The table below lists the Debye temperature, volume per atom and Young's modulus of 12 crystals that contain calcium, all calculated with HSE06 in the unnamed plane-wave code.

| crystal | elastic Debye temperature (K) | volume per atom (Å³) | Young's modulus (GPa) |
|---|---|---|---|
| Ca2GaAgSe4 (I-42m) | 145.7 | 30.30 | 20.12 |
| CaMgGaAgSe4 (I-4) | 185.2 | 27.88 | 32.03 |
| CaHgO2 (R-3m) | 229.6 | 17.47 | 55.96 |
| Ba2SrCaLi4Bi4 (C2/m) | 212.4 | 30.25 | 56.22 |
| BaCaLi2Bi2 (P-3m1) | 224.7 | 29.32 | 60.72 |
| BaSrCa2Sb2O (Imm2) | 250.2 | 29.91 | 61.05 |
| Ca2MgHg3O6 (C2/m) | 244.7 | 16.02 | 64.02 |
| Ba4CaO5 (I4/m) | 327.0 | 19.67 | 102.32 |
| Ca2AlRuO6 (Fm-3m) | 731.2 | 10.79 | 281.23 |
| CaGeO3 (cubic perovskite) | 774.4 | 10.39 | 332.11 |
| Ca2SiGeO6 (Fm-3m) | 869.2 | 9.71 | 367.66 |
| CaSiO3 (cubic perovskite) | 998.0 | 9.08 | 413.43 |

Sorting the table by Debye temperature shows the volume per atom mostly falling, so crystals with a higher Debye temperature usually have a smaller volume per atom. The tendency does not hold for BaSrCa2Sb2O and CaMgGaAgSe4. Although the Debye temperature of BaSrCa2Sb2O is higher (250.2 K against 185.2 K), its volume per atom is larger than that of CaMgGaAgSe4 (29.91 Å³ against 27.88 Å³).